We report the volume per atom and band gap of 8 crystals of space group Fdd2. The values were obtained from PBE calculations in SIESTA.

| crystal | volume per atom (Å³) | band gap (eV) |
|---|---|---|
| Al2O3 | 8.6 | 4.18 |
| Sr3P4 | 26.6 | 0.85 |
| Ca3P4 | 22.7 | 0.81 |
| Au2O3 | 13.9 | 0.68 |
| Ba3P4 | 30.8 | 0.50 |
| ZrHfN2 | 12.0 | 0.00 |
| TiAlAs | 16.1 | 0.00 |
| Nb4AsP3 | 16.5 | 0.00 |

In this table, the band gap and the volume per atom show no clear relation. Along Ca3P4 0.81 eV, Sr3P4 0.85 eV, Ba3P4 0.50 eV, where only one element changes down a group, the band gap goes up at some steps and down at others.